Calculated distance to the site's neighbours and substitution energy, point defects in crystals that contain lithium

The table covers 12 point defects in crystals that contain lithium. Their distance to the site's neighbours and substitution energy were not measured but calculated, using r2SCAN as implemented in GPAW.

| crystal | crystal structure | defect | mean distance to neighbours (Å) | substitution energy (eV) |
|---|---|---|---|---|
| Li | bcc | Zr-doped, cell of 54 atoms | 3.068 | 2.1 |
| Li2AgSn | F-43m | Mg-doped, cell of 32 atoms | 2.932 | -0.1 |
| Li2Se | antifluorite | I-doped, cell of 48 atoms | 2.913 | 2.6 |
| LiGa3 | Cu3Au type | Zr-doped, cell of 32 atoms | 2.903 | -1.2 |
| LiGaTe2 | I-42d | Cd-doped, cell of 40 atoms | 2.806 | 1.0 |
| LiBr | wurtzite | Na-doped, cell of 36 atoms | 2.779 | 0.1 |
| Li2CdPd | Heusler | Sb-doped, cell of 32 atoms | 2.768 | -0.2 |
| Li8AlGa3Rh4 | P-43m | Hg-doped, cell of 32 atoms | 2.696 | 1.0 |
| Li2GaAu | F-43m | Ge-doped, cell of 32 atoms | 2.675 | 0.1 |
| LiGa2Ni | Heusler | Cu-doped, cell of 32 atoms | 2.589 | 0.7 |
| CsLi3S2 | P-3m1 | P-doped, cell of 36 atoms | 2.394 | 3.6 |
| RbLi2H3 | P-3m1 | Mg-doped, cell of 24 atoms | 2.069 | 1.1 |

The substitution energy and the distance to the site's neighbours showed no clear relation in this table. The distance to the site's neighbours was largest for Zr-doped Li and smallest for Mg-doped RbLi2H3, with values of 3.068 Å and 2.069 Å.

The energies listed are for neutral defects, taking the pure elements as the source and sink of exchanged atoms.